For this part of the work we calculated the Young's modulus, bulk modulus and maximum zone-centre phonon frequency without LO shift of 20 crystals that contain carbon, using SevenNet-0 as implemented in SevenNet, and the results are collected in the table below.

| crystal | Young's modulus (GPa) | bulk modulus (GPa) | max. phonon at Γ, no LO shift (cm⁻¹) |
|---|---|---|---|
| TaMo3C4 (Pm-3m) | 142.5 | 306.8 | 396.9 |
| ZrHfSeC (R3m) | 185.0 | 144.5 | 430.6 |
| Nb3VC4 (Pm-3m) | 327.1 | 320.6 | 484.2 |
| Zr2GaC (P6_3/mmc) | 113.0 | 120.4 | 493.6 |
| Zr4AlGaC2 (P-6m2) | 116.4 | 119.5 | 498.7 |
| Sc3C2I (P-3m1) | 144.3 | 103.0 | 503.7 |
| Nb2GeC (R-3m) | 146.8 | 185.8 | 524.9 |
| Hf2PC (R3m) | 64.6 | 122.9 | 534.0 |
| Ta2VC3 (Immm) | 291.4 | 331.7 | 546.8 |
| TaNbSiC (R3m) | 174.7 | 203.4 | 570.5 |
| ZrNbW2C4 (C2/m) | 203.3 | 311.3 | 579.2 |
| TiNb2C (R-3m) | 102.9 | 172.1 | 599.0 |
| V2C (Fd-3m) | 199.8 | 212.0 | 607.3 |
| Si7C3 (Imm2) | 144.1 | 135.0 | 661.6 |
| Hf2TiWC4 (C2/m) | 298.0 | 256.6 | 685.9 |
| AlC2N (P222_1) | 258.9 | 277.3 | 911.4 |
| ZrHfC2O8 (I-4m2) | 199.1 | 189.1 | 912.3 |
| MgPbB4C4 (P2/m) | 128.7 | 141.6 | 1089.9 |
| SnC2O6 (C2) | 68.4 | 82.3 | 1091.7 |
| CuSeCN (P6_3mc) | 22.5 | 32.3 | 2145.8 |

In most cases, the crystals whose Young's modulus is higher are also those whose bulk modulus is higher. Against this trend, Sc3C2I combines a higher Young's modulus than TiNb2C (144.3 GPa versus 102.9 GPa) with a bulk modulus that is lower (103.0 GPa versus 172.1 GPa). TaMo3C4 and Sc3C2I have almost the same Young's modulus (142.5 GPa and 144.3 GPa), yet their bulk modulus differs clearly, at 306.8 GPa and 103.0 GPa. If we group together the 3 crystals that contain vanadium, their mean bulk modulus comes to 288.1 GPa, while the other crystals average 170.8 GPa. The bulk modulus ranges from 32.3 GPa for CuSeCN up to 331.7 GPa for Ta2VC3.